For 7 films with (0001) faces I give here the work function and density of states near the Fermi level. The values come from my own calculations with PBE, run in GPAW with local orbitals.

\begin{tabular}{lrrrr}
\hline
crystal & crystal structure & film & work function (eV) & DOS within 0.2 eV of the Fermi level (states/eV per atom) \\
\hline
Mn3Sn(0001) & P6\_3/mmc & 8.6 Å & 4.369 & 1.1 \\
Al3Cu2(0001) & P-3m1 & 20.2 Å & 4.322 & 0.3 \\
WPb2(0001) & P6\_222 & 10.1 Å & 4.137 & 0.9 \\
In(0001) & R-3m & 9.8 Å & 3.932 & 0.5 \\
NbW4(0001) & R-3m & 4.6 Å & 3.902 & 1.1 \\
HfSn2(0001) & P6\_222 & 5.1 Å & 3.850 & 0.9 \\
Co(0001) & P6\_3/mmc & 4.0 Å & 3.368 & 0.8 \\
\hline
\end{tabular}

The largest work function in the table belongs to Mn3Sn(0001) (4.369 eV), the smallest to Co(0001) (3.368 eV). In this table the density of states near the Fermi level and the work function show no clear relation.